# Sheets that contain copper: layer spacing, energy above the bulk, density of states near the Fermi level and mean nearest-neighbour distance

The layer spacing, energy above the bulk, density of states near the Fermi level and mean nearest-neighbour distance shown here for 7 sheets that contain copper were not measured but calculated, with rev-vdW-DF2 as implemented in VASP.

| crystal | layer spacing (Å) | energy above the bulk (J/m²) | DOS within 0.2 eV of the Fermi level (states/eV per atom) | mean nearest-neighbour distance (Å) |
|---|---|---|---|---|
| CuSe | 5.4550 | 0.563 | 0.7 | 2.4354 |
| CuPbO2 | 4.3097 | 0.619 | 0.3 | 2.0543 |
| CuSn2O3 | 13.7994 | 0.418 | 0.2 | 2.1507 |
| Cu2TeS | 5.7751 | 0.598 | 0.7 | 2.3813 |
| CuSn3O4 | 4.8290 | 0.331 | 0.2 | 2.0589 |
| CrCuTe2 | 6.0722 | 0.436 | 0.6 | 2.6318 |
| AlCuPBr | 6.7798 | 0.404 | 0.5 | 2.3678 |

The mean nearest-neighbour distance and the density of states near the Fermi level tended to rise together: where the mean nearest-neighbour distance was larger, the density of states near the Fermi level was usually higher as well. This did not hold for CuSn2O3 and CuPbO2. The mean nearest-neighbour distance of CuSn2O3, 2.1507 Å, exceeded that of CuPbO2, 2.0543 Å, but the density of states near the Fermi level of CuSn2O3 was lower, at 0.2 states/eV per atom against 0.3 states/eV per atom.